The table below lists the band gaps of 9 crystals that contain antimony, as calculated with HSE06 in VASP. The geometries were taken from an earlier relaxation with r2SCAN. The mean atomic mass listed in the table is obtained from the formula and not from the calculations.

```
crystal	structure	mean atomic mass (u)	band gap (eV)
ZnPbSbAs	I2_12_12_1	117.3	0.00
Nb3Sb	Pm-3n	100.1	0.00
AlGa5Sb4As2	Cm	84.4	0.79
Al2Ga3In5Sb10	Pm	102.7	0.62
Y4Sb2Se3	P-43m	92.9	0.54
Al7Sb2P5	R3m	41.9	0.80
Ga2In3Sb2As3	R3m	95.2	0.00
Zn2Sn2SbAs3	C2	89.3	0.50
In7Sb2As5	R3m	101.6	0.00
```

- As a rule, though not without exceptions, the crystals with the larger band gap are those with the lower mean atomic mass.
- The tendency is not followed by Al2Ga3In5Sb10 and Ga2In3Sb2As3. Here Al2Ga3In5Sb10 has the larger band gap, 0.62 eV compared with 0.00 eV, while its mean atomic mass of 102.7 u is higher than the value of 95.2 u for Ga2In3Sb2As3.
- A close match in band gap does not imply a close match in mean atomic mass. The band gap of AlGa5Sb4As2 is 0.79 eV and that of Al7Sb2P5 is 0.80 eV, while the corresponding mean atomic masses are 84.4 u and 41.9 u.
- A mean band gap of 0.74 eV is obtained for the 3 crystals that contain aluminium, against 0.17 eV for all others.